For 11 crystals of space group Amm2 I calculated the mean nearest-neighbour distance and band gap with r2SCAN, running the calculations in VASP. The table lists the results. Note on the mean atomic mass: it is derived from the formula, not from the calculations.

```
crystal     mean nearest-neighbour distance (Å)  mean atomic mass (u)  band gap (eV)
Al5GaN6                                   1.897                    24           3.42
TiSi3C4                                   1.903                    23           1.78
GeSnO3                                    1.959                    48           1.86
Sc2Al3GaN6                                2.019                    27           2.09
TaNb4VN6                                  2.170                    57           0.00
Ge7C                                      2.241                    65           0.00
Al2In2AsP3                                2.437                    56           1.69
MnAl2Re3                                  2.570                   111           0.00
Cu5AuSn2                                  2.642                    94           0.00
Zr3HfSe8                                  2.668                    90           0.71
Ag7Au2Sn3                                 2.913                   125           0.00
```

The 4 crystals that contain aluminium have a mean band gap of 1.80 eV, the others one of 0.62 eV. Most crystals with a larger band gap come out with a lower mean atomic mass. Compare Sc2Al3GaN6 with TiSi3C4. With 2.09 eV against 1.78 eV, Sc2Al3GaN6 has a larger band gap, yet its mean atomic mass of 27 u is higher than the 23 u of TiSi3C4.